## Computed band gap and electron affinity for films with (001) faces that contain tellurium

With PBE in GPAW, the band gap and electron affinity were calculated for 14 films with (001) faces that contain tellurium. The table collects the results.

```json
[
  {"crystal": "Ag2Te(001)", "crystal structure": "P2_1/c", "film": "7.7 Å", "band gap (eV)": 0.50, "electron affinity (eV)": 3.900},
  {"crystal": "SrCaTe2(001)", "crystal structure": "–", "film": "13 Å, Ca at the surface", "band gap (eV)": 1.91, "electron affinity (eV)": 3.019},
  {"crystal": "MgTe(001)", "crystal structure": "–", "film": "12 Å, Te at the surface", "band gap (eV)": 0.77, "electron affinity (eV)": 4.282},
  {"crystal": "Mg2TeS(001)", "crystal structure": "–", "film": "12 Å, S at the surface", "band gap (eV)": 1.11, "electron affinity (eV)": 3.584},
  {"crystal": "BaSrTe2(001)", "crystal structure": "–", "film": "13 Å, Ba at the surface", "band gap (eV)": 1.61, "electron affinity (eV)": 2.462},
  {"crystal": "GeTe(001)", "crystal structure": "Pnma", "film": "8.5 Å", "band gap (eV)": 0.62, "electron affinity (eV)": 4.018},
  {"crystal": "SrSnTe2(001)", "crystal structure": "–", "film": "13 Å, Sn at the surface", "band gap (eV)": 0.79, "electron affinity (eV)": 4.052},
  {"crystal": "Mg2TeSe(001)", "crystal structure": "–", "film": "12 Å, Se at the surface", "band gap (eV)": 1.08, "electron affinity (eV)": 3.781},
  {"crystal": "Si5Te2O8(001)", "crystal structure": "–", "film": "9 Å, Te at the surface", "band gap (eV)": 1.55, "electron affinity (eV)": 4.099},
  {"crystal": "PbTe(001)", "crystal structure": "rock salt", "film": "13.1 Å", "band gap (eV)": 1.11, "electron affinity (eV)": 3.532},
  {"crystal": "KNaTe(001)", "crystal structure": "Pnma", "film": "18.8 Å", "band gap (eV)": 1.83, "electron affinity (eV)": 1.745},
  {"crystal": "SrTe2(001)", "crystal structure": "Pa-3", "film": "15.9 Å", "band gap (eV)": 1.53, "electron affinity (eV)": 3.491},
  {"crystal": "PdTe2(001)", "crystal structure": "Pa-3", "film": "6.6 Å", "band gap (eV)": 0.18, "electron affinity (eV)": 4.696},
  {"crystal": "SrTe(001)", "crystal structure": "–", "film": "13 Å, Sr at the surface", "band gap (eV)": 1.92, "electron affinity (eV)": 2.642}
]
```

At the top end of the band gap range stands SrTe(001) with 1.92 eV. The bottom end is PdTe2(001) with 0.18 eV. A larger band gap usually comes with a smaller electron affinity in this table, with some exceptions. Against this tendency, Si5Te2O8(001) has a larger band gap than Mg2TeSe(001) (1.55 eV against 1.08 eV) but a larger electron affinity (4.099 eV against 3.781 eV). Averaged over the 5 crystals that contain strontium, the band gap is 1.55 eV, against 0.97 eV for the rest.